### Notes on crystals that contain tungsten: density, volume per atom and density of states near the Fermi level

We consider 8 crystals that contain tungsten. Their density, volume per atom and density of states near the Fermi level were computed in VASP 6.6.1 at the r2SCAN level and are listed below.

| crystal | structure | density (g/cm³) | volume per atom (Å³) | DOS within 0.2 eV of the Fermi level (states/eV per atom) |
|---|---|---|---|---|
| IrW | Cmmm | 20.629 | 15.135 | 0.694 |
| AgW | Pmma | 14.783 | 16.384 | 0.657 |
| Ti2TaAl2W3 | C2 | 11.459 | 15.979 | 1.026 |
| GaWP | C2 | 10.908 | 14.438 | 0.269 |
| TiNbW2C4 | Pmm2 | 10.654 | 10.842 | 0.525 |
| NbWAsC | Pmma | 10.561 | 14.295 | 0.505 |
| TaNb2WP4 | Amm2 | 9.027 | 15.509 | 0.304 |
| NbWMoSi6 | Fmm2 | 7.245 | 13.783 | 0.268 |

On the whole, the density is higher where the density of states near the Fermi level is higher. This is a tendency, not a law. Not every pair follows this. NbWAsC has a density of states near the Fermi level of 0.505 states/eV per atom, and GaWP one of 0.269 states/eV per atom. The density of NbWAsC is lower, however, at 10.561 g/cm³ compared with 10.908 g/cm³. Among these crystals, the density of states near the Fermi level of Ti2TaAl2W3 is highest, namely 1.026 states/eV per atom. That of NbWMoSi6 is lowest, namely 0.268 states/eV per atom.